Elastic constant C33, elastic constant C13 and band gap of crystals of space group R-3m that contain selenium

This table holds 14 crystals of space group R-3m that contain selenium. Each row gives the elastic constant C33, elastic constant C13 and band gap, calculated with PBEsol in GPAW 26.7.0.

| crystal | C33 (GPa) | C13 (GPa) | band gap (eV) |
|---|---|---|---|
| AlCuSe2 | 256 | 40.26 | 0.920 |
| ScCuSe2 | 206 | 48.93 | 0.723 |
| Sn2SeO3 | 158 | 45.97 | 1.602 |
| MgZnSe2 | 133 | 43.13 | 0.302 |
| Ge2SeS | 115 | 47.16 | 0.000 |
| MgPbSe2 | 97 | 44.25 | 0.610 |
| CsScSe2 | 92 | 25.53 | 1.159 |
| CdPbSe2 | 88 | 49.52 | 0.245 |
| SnPbSe2 | 80 | 42.85 | 0.000 |
| RbInSe2 | 69 | 23.83 | 1.065 |
| LaTlSe2 | 59 | 29.98 | 1.401 |
| RbBiSe2 | 58 | 24.03 | 1.022 |
| NaTlSe2 | 52 | 21.79 | 0.158 |
| K4TeSe | 26 | 11.33 | 2.023 |

The table shows a trend. The elastic constant C33 is usually higher in crystals whose elastic constant C13 is higher. An exception is CdPbSe2 against AlCuSe2. Its elastic constant C13 is higher (49.52 GPa against 40.26 GPa), yet its elastic constant C33 is lower (88 GPa against 256 GPa). ScCuSe2 and CdPbSe2 match closely in elastic constant C13, at 48.93 GPa and 49.52 GPa. In elastic constant C33 they differ clearly, with 206 GPa and 88 GPa.